### Crystals that contain ruthenium: density of states near the Fermi level and minimum optical phonon frequency

The table lists the density of states near the Fermi level and minimum optical phonon frequency of 9 crystals that contain ruthenium, calculated with PBEsol in VASP.

| crystal | DOS within 0.2 eV of the Fermi level (states/eV per atom) | min. optical phonon at Γ (cm⁻¹) |
|---|---|---|
| Ni3Ru (Cu3Au type) | 1.768 | 195 |
| NiRu2 (fluorite) | 1.618 | 161 |
| PtRu (R-3m) | 1.386 | 123 |
| TaNbRu6 (P4/mmm) | 1.133 | 112 |
| Ru4N (Pm-3m) | 1.081 | -164 |
| RuGe2 (fluorite) | 0.802 | 153 |
| PtRuO4 (Cmmm) | 0.625 | 66 |
| BaRu2As2 (I4/mmm) | 0.342 | 81 |
| SrRu2P2 (I4/mmm) | 0.327 | 101 |

Crystals with a higher minimum optical phonon frequency mostly have a higher density of states near the Fermi level as well. SrRu2P2 goes against this tendency. Its minimum optical phonon frequency is higher than that of Ru4N (101 cm⁻¹ against -164 cm⁻¹), yet its density of states near the Fermi level is lower (0.327 states/eV per atom against 1.081 states/eV per atom). Across the table the density of states near the Fermi level ranges from 0.327 states/eV per atom for SrRu2P2 to 1.768 states/eV per atom for Ni3Ru.

Negative entries in the phonon table stand for imaginary frequencies. They show that the structure is not stable in this form.